### Results for crystals of space group Pm-3m: elastic constant C44, elastic constant C12, elastic constant C11 and density

We calculated the elastic constant C44, elastic constant C12, elastic constant C11 and density of 14 crystals of space group Pm-3m with PET-OMat-S, using UPET 0.3.1. The results are collected in the table.

| crystal | C44 (GPa) | C12 (GPa) | C11 (GPa) | density (g/cm³) |
|---|---|---|---|---|
| AlSn3N | 0.50 | 58.2 | 55.05 | 6.1 |
| Ag8SeS3 | 3.82 | 71.3 | 70.46 | 6.9 |
| YSc3N | 37.43 | 62.5 | 85.86 | 3.9 |
| LuSc3N | 41.08 | 68.0 | 89.69 | 5.4 |
| CdCu3O4 | 26.71 | 144.5 | 182.10 | 7.0 |
| MnCd3O4 | 48.65 | 99.8 | 183.87 | 7.2 |
| Fe4N | 25.16 | 90.2 | 196.29 | 7.3 |
| Sc3GaC | 78.09 | 38.2 | 218.61 | 4.0 |
| Fe3PdN | 28.67 | 125.8 | 249.43 | 8.2 |
| Fe3HgC | 55.12 | 114.9 | 283.13 | 10.7 |
| TlCo3N | 74.23 | 129.2 | 285.19 | 11.1 |
| Ni3AgC | 47.71 | 127.9 | 316.97 | 8.8 |
| EuB6 | 46.32 | 14.6 | 410.90 | 5.0 |
| TiCr3N4 | 81.52 | 121.5 | 515.26 | 6.0 |

As a tendency, a higher density went with a higher elastic constant C12 in this table. Fe3HgC and CdCu3O4 went against the tendency. The density was higher for Fe3HgC (10.7 g/cm³) than for CdCu3O4 (7.0 g/cm³), while the elastic constant C12 of Fe3HgC (114.9 GPa) was lower than that of CdCu3O4 (144.5 GPa). Fe4N and TiCr3N4 also went against the trend: Fe4N had the higher density (7.3 g/cm³ against 6.0 g/cm³), yet its elastic constant C12 was lower than that of TiCr3N4 (90.2 GPa against 121.5 GPa).